Table of degree of spin polarisation near the Fermi level, net spin moment per atom and mean nearest-neighbour distance for crystals of space group R3m

The following 6 crystals of space group R3m were calculated with PBEsol. The program was VASP 6.6.1. The table shows their degree of spin polarisation near the Fermi level, net spin moment per atom and mean nearest-neighbour distance.

| crystal | degree of spin polarisation (%) | net moment per atom (μB) | mean nearest-neighbour distance (Å) |
|---|---|---|---|
| VSi4C5 | 33 | 0.09 | 1.8898 |
| MnSbO3 | 100 | 0.80 | 1.9694 |
| FeCo2Pd2 | 60 | 1.34 | 2.5073 |
| MnCo2Pd2 | 30 | 1.51 | 2.5067 |
| Co3Sn2IN | 20 | 0.14 | 2.1124 |
| V2NiIrSi2 | 78 | 0.16 | 2.3680 |

Of all entries, FeCo2Pd2 has the largest mean nearest-neighbour distance (2.5073 Å). At the other end stands VSi4C5, with 1.8898 Å. Crystals with a larger mean nearest-neighbour distance tend to have a larger net spin moment per atom as well. The rule is not strict. Not every pair follows this. FeCo2Pd2 has a mean nearest-neighbour distance of 2.5073 Å, and MnCo2Pd2 one of 2.5067 Å. The net spin moment per atom of FeCo2Pd2 is smaller, however, at 1.34 μB compared with 1.51 μB.